## The effective hole mass, band gap and electronic permittivity of selected crystals that contain caesium, as calculated

What follows is a table of effective hole mass, band gap and electronic permittivity for 11 crystals that contain caesium, computed with Quantum ESPRESSO at the PBEsol level. Unlike the other columns, the mean atomic mass is not calculated in these runs. It is derived from the formula alone.

| crystal | hole mass (mₑ) | mean atomic mass (u) | band gap (eV) | electronic relative permittivity |
|---|---|---|---|---|
| CsKBr2 (P-3m1) | 1.394 | 83.0 | 4.265 | 2.7 |
| CsCaBr3 (cubic perovskite) | 1.276 | 82.5 | 4.406 | 3.1 |
| Cs4ClF3 (Pm-3m) | 1.752 | 78.0 | 4.947 | 2.4 |
| CsRbPtCl6 (F-43m) | 2.913 | 69.6 | 1.879 | 3.3 |
| Cs3Sb2Cl9 (P321) | 0.907 | 68.7 | 2.158 | 3.8 |
| CsKHCl (P4mm) | 1.068 | 52.1 | 2.874 | 2.6 |
| CsSrH3 (cubic perovskite) | 0.778 | 44.7 | 2.534 | 3.4 |
| CsKGeF6 (P3m1) | 4.636 | 39.8 | 6.029 | 2.1 |
| Cs2LiIrC6N6 (Fm-3m) | 2.151 | 38.8 | 5.381 | 2.7 |
| CsSbP2O8 (P-3) | 2.369 | 37.1 | 3.159 | 2.9 |
| CsCaH3 (cubic perovskite) | 0.782 | 35.2 | 2.882 | 3.7 |

Of all entries, Cs3Sb2Cl9 has the highest electronic permittivity, at 3.8, while CsKGeF6 has the lowest electronic permittivity, at 2.1. In general, the electronic permittivity runs against the band gap: where the band gap is larger, the electronic permittivity is usually lower. One departure from this trend is CsCaBr3: its band gap of 4.406 eV is larger than that of CsKHCl (2.874 eV), yet its electronic permittivity, 3.1, is higher than the 2.6 of CsKHCl. CsKHCl and CsCaH3 have nearly the same band gap, 2.874 eV and 2.882 eV, but clearly different electronic permittivities, 2.6 and 3.7. Averaged over the 3 crystals that contain potassium, the electronic permittivity is 2.5. For the remaining crystals the mean is 3.2.